### Results: minimum direct gaps of crystals of three elements

The values of minimum direct gaps shown here for 11 crystals of three elements come from DD-r2SCANH calculations carried out in VASP 6.6.1. For the structures, we used geometries relaxed with PBEsol. Unlike the other columns, the mean atomic mass comes straight from the formula rather than from the calculations.

| crystal | structure | minimum direct gap (eV) | mean atomic mass (u) |
|---|---|---|---|
| Al3SbP2 | Imm2 | 1.442 | 44.1 |
| ZnCd3S4 | P-43m | 2.746 | 66.4 |
| Li3BiO4 | I-42m | 3.870 | 36.7 |
| MgZnS2 | P-4m2 | 4.560 | 38.5 |
| KTaO3 | cubic perovskite | 4.672 | 53.6 |
| BaMg2O3 | Immm | 6.123 | 39.0 |
| KHS | Pmc2_1 | 6.229 | 24.1 |
| SrMg2O3 | Immm | 6.401 | 30.7 |
| Li3VO4 | I-42m | 7.372 | 17.0 |
| NbGaF8 | Cmmm | 8.145 | 31.5 |
| Li3PO4 | I-42m | 10.946 | 14.5 |

There is a general tendency here: where the minimum direct gap is larger, the mean atomic mass is usually lower. One exception is KTaO3 against Li3BiO4: KTaO3 has the larger minimum direct gap (4.672 eV against 3.870 eV), yet its mean atomic mass is higher, at 53.6 u compared with 36.7 u.